Mean nearest-neighbour distance and density for elemental crystals

Below you will find 8 elemental crystals. Their mean nearest-neighbour distance and density were computed with revPBE in Quantum ESPRESSO.

| crystal | structure | mean nearest-neighbour distance (Å) | density (g/cm³) |
|---|---|---|---|
| In | R-3m | 3.352 | 6.64 |
| Al | hcp | 2.833 | 2.70 |
| Sn | diamond | 2.902 | 5.24 |
| As | Pm-3m | 2.755 | 5.95 |
| Bi | R-3m | 3.125 | 9.09 |
| Sb | Pm-3m | 3.129 | 6.60 |
| Ge | diamond | 2.510 | 4.95 |
| Te | P3_121 | 2.888 | 5.80 |

The largest mean nearest-neighbour distance in the table belongs to In (3.352 Å). The smallest mean nearest-neighbour distance belongs to Ge (2.510 Å). Crystals with a larger mean nearest-neighbour distance tend to have a higher density as well, though not in every case. Not every pair follows this. For Sn the mean nearest-neighbour distance is 2.902 Å and the density is 5.24 g/cm³. For As they are 2.755 Å and 5.95 g/cm³. So the larger mean nearest-neighbour distance here comes with the lower density.